Films that contain caesium: calculated minimum direct gap, ionisation energy and electron affinity

For 6 films that contain caesium, the table gives the minimum direct gap, ionisation energy and electron affinity as we calculate them with PBE, using SIESTA 5.4.2. We relax the crystal structures with PBEsol before these calculations.

```
crystal,crystal structure,film,minimum direct gap (eV),ionisation energy (eV),electron affinity (eV)
CsLaCdN2(100),Cmc2_1,7.4 Å,0.383,1.9,1.540
Cs2NiF6(110),Fm-3m,6.2 Å,1.717,7.1,5.397
Cs2PdF6(110),Fm-3m,6.3 Å,2.343,7.0,4.687
Cs3Rb3IBr2Cl3(010),Cmm2,8.7 Å,4.322,4.7,0.470
Cs5Br4Cl(100),I4/m,16.9 Å,4.381,5.2,0.783
CsCNO(100),Pnma,3.9 Å,5.251,5.7,0.489
```

The minimum direct gap ranges from 0.383 eV for CsLaCdN2(100) to 5.251 eV for CsCNO(100). Crystals with a larger minimum direct gap mostly have a smaller electron affinity. The tendency does not hold for Cs2NiF6(110) and CsLaCdN2(100). Although Cs2NiF6(110) has the larger minimum direct gap of the two, 1.717 eV against 0.383 eV, its electron affinity of 5.397 eV is larger than the 1.540 eV of CsLaCdN2(100).